**Table of ionisation energy and band gap for films with (010) faces**

The table lists the ionisation energy and band gap of 15 films with (010) faces, calculated with HSE06@PBE in GPAW 26.7.0. These calculations were performed on structures that had already been relaxed at the PBEsol level.

| crystal | crystal structure | film | ionisation energy (eV) | band gap (eV) |
|---|---|---|---|---|
| SiO2(010) | Cc | 4.4 Å | 9.659 | 7.32 |
| ZrHfO4(010) | P2_1/c | 9.7 Å | 8.877 | 6.06 |
| LaNbO4(010) | C2/c | 17.1 Å | 8.068 | 5.55 |
| Hf2In2O7(010) | C2/m | 4.5 Å | 7.802 | 4.12 |
| TaNbO5(010) | P2_1/m | 9.6 Å | 7.357 | 4.07 |
| Ga2SeS2(010) | Cc | 9.8 Å | 6.667 | 2.52 |
| Ga5InP6(010) | Cm | 17.5 Å | 5.716 | 1.66 |
| Ga5As3P2(010) | Cm | 7.9 Å | 5.471 | 1.69 |
| GeSnS2(010) | Cm | 3.9 Å | 5.343 | 1.78 |
| NaLiS2(010) | C2/m | 6.9 Å | 5.219 | 2.01 |
| NaBiS2(010) | Fdd2 | 11.6 Å | 5.142 | 1.34 |
| Ge3Sn2Te3S2(010) | Cm | 4.1 Å | 4.971 | 1.41 |
| GeSnTe2(010) | Cm | 8.6 Å | 4.610 | 0.81 |
| RbBSe3(010) | P2_1/c | 18.4 Å | 4.355 | 2.56 |
| GePbSeS(010) | Pmn2_1 | 11.5 Å | 3.702 | 1.02 |

For most crystals in the table, a larger band gap is accompanied by a higher ionisation energy. Against this tendency, the ionisation energy of RbBSe3(010) (4.355 eV) is lower than that of Ga5InP6(010) (5.716 eV), even though the band gap of RbBSe3(010) (2.56 eV) is larger than that of Ga5InP6(010) (1.66 eV).